Maximum atomic spin moments of crystals of space group P4/mmm

Below are 10 crystals of space group P4/mmm with their maximum atomic spin moments, calculated with vdW-DF2 using SIESTA 5.4.2. The crystal structures were relaxed beforehand with PBE. Unlike the other columns, the mean atomic mass needs no calculation. The formula gives it.

<table>
<tr><th>crystal</th><th>max. spin moment of an atom (μB)</th><th>mean atomic mass (u)</th></tr>
<tr><td>Co6PbSb</td><td>1.074</td><td>85</td></tr>
<tr><td>FeNi</td><td>2.679</td><td>57</td></tr>
<tr><td>FePt</td><td>2.963</td><td>125</td></tr>
<tr><td>MnZn3</td><td>3.021</td><td>63</td></tr>
<tr><td>Mn2CdNi</td><td>3.614</td><td>70</td></tr>
<tr><td>Mn2NiAg</td><td>3.692</td><td>69</td></tr>
<tr><td>Mn2NiAu</td><td>3.703</td><td>91</td></tr>
<tr><td>MnCd3</td><td>3.859</td><td>98</td></tr>
<tr><td>Li3Mn</td><td>4.022</td><td>19</td></tr>
<tr><td>MnHg3</td><td>4.240</td><td>164</td></tr>
</table>

By maximum atomic spin moment, MnHg3 comes out on top with 4.240 μB and Co6PbSb at the bottom with 1.074 μB. There is no obvious link between the maximum atomic spin moment and the mean atomic mass here.